Calculated minimum optical phonon frequency, maximum zone-centre phonon frequency without LO shift and elastic constant C13 of crystals of space group P4mm

Listed below are the minimum optical phonon frequency, maximum zone-centre phonon frequency without LO shift and elastic constant C13 of 17 crystals of space group P4mm. None of the values is taken from experiment: each was calculated with SevenNet-0, with SevenNet 0.13.0 used for the runs.

| crystal | min. optical phonon at Γ (cm⁻¹) | max. phonon at Γ, no LO shift (cm⁻¹) | C13 (GPa) |
|---|---|---|---|
| Fe2Co3Cu2Pt7 | 23.83 | 243.55 | 154 |
| Ga4NiCu4Pt | 29.65 | 241.76 | 123 |
| BaSrZrNbO6 | 32.23 | 640.70 | 84 |
| Ti2Al3IrRu4 | 54.95 | 338.15 | 168 |
| Mn2Ni3Pt3 | 56.10 | 244.82 | 144 |
| NiIrSiGe | 57.54 | 264.50 | 105 |
| NiPdSiGe | 59.23 | 277.66 | 122 |
| Co2Ni3Pt3 | 59.46 | 251.62 | 173 |
| Al2CuPtRu2 | 76.18 | 358.27 | 218 |
| NiAgRu2 | 83.71 | 323.84 | 193 |
| ZnCrInFe | 87.04 | 189.32 | 71 |
| LiSnO3 | 95.26 | 654.27 | 77 |
| HfTi3CN3 | 99.34 | 604.09 | 125 |
| ZrAlCuAg | 104.05 | 300.92 | 87 |
| Mn2Co3Ni3 | 104.05 | 227.80 | 82 |
| Co3Ni3Mo2 | 129.42 | 251.66 | 216 |
| TiFeCoNi | 168.60 | 260.53 | 147 |

At one end of the range lies Al2CuPtRu2, whose elastic constant C13 of 218 GPa is the highest in the table. At the other end lies ZnCrInFe, with 71 GPa. For the crystals listed here, the elastic constant C13 cannot be predicted from the maximum zone-centre phonon frequency without LO shift in any clear way. The table may be divided into the 3 crystals that contain ruthenium and the others. The mean elastic constant C13 is 193 GPa in the first group and 122 GPa in the second.